Crystals that contain sulfur compared by mean nearest-neighbour distance and density

For 19 crystals that contain sulfur, mean nearest-neighbour distance and density were calculated with vdW-DF-C09 in SIESTA 5.4.2 and are tabulated below. The mean atomic mass is not a calculated result but follows from the formula.

| crystal | mean nearest-neighbour distance (Å) | mean atomic mass (u) | density (g/cm³) |
|---|---|---|---|
| Bi4Se5S (Pm) | 2.89 | 126.28 | 7.384 |
| W2TeS3 (P3m1) | 2.48 | 98.58 | 8.584 |
| VWTe2S2 (P3m1) | 2.51 | 92.35 | 7.418 |
| ReSnSe2S2 (P3m1) | 2.56 | 87.83 | 6.908 |
| CuBiS2 (Amm2) | 2.50 | 84.16 | 6.942 |
| Sr2TeS (P4/mmm) | 3.16 | 83.72 | 4.409 |
| WS2 (R3m) | 2.42 | 82.65 | 7.882 |
| ScBiS2 (C2/c) | 2.60 | 79.51 | 5.441 |
| SnSeS (R3m) | 2.74 | 76.58 | 5.577 |
| GeBiSbS4 (I-4m2) | 2.73 | 75.94 | 5.272 |
| Nb2TeS3 (P3m1) | 2.53 | 68.27 | 5.545 |
| CdZnS2 (P3m1) | 2.40 | 60.48 | 4.500 |
| Ti2ReWS8 (P-6m2) | 2.42 | 60.19 | 5.630 |
| Li2BiSbS4 (Pmma) | 2.69 | 59.11 | 4.684 |
| NbMoS4 (C2/m) | 2.43 | 52.85 | 4.859 |
| GeS (rock salt) | 2.70 | 52.34 | 4.402 |
| GeS (wurtzite) | 2.55 | 52.34 | 3.488 |
| MoS3 (Imma) | 2.27 | 48.03 | 4.303 |
| VCrS4 (P-6m2) | 2.32 | 38.53 | 4.016 |

Density and mean atomic mass tend to increase together across the table. An exception is Ti2ReWS8: its density is higher than that of Sr2TeS (5.630 g/cm³ against 4.409 g/cm³), yet its mean atomic mass is lower (60.19 u against 83.72 u). The lower density of Sr2TeS relative to Ti2ReWS8, despite heavier atoms, follows from its larger volume per atom: 31.53 Å³ against 17.75 Å³.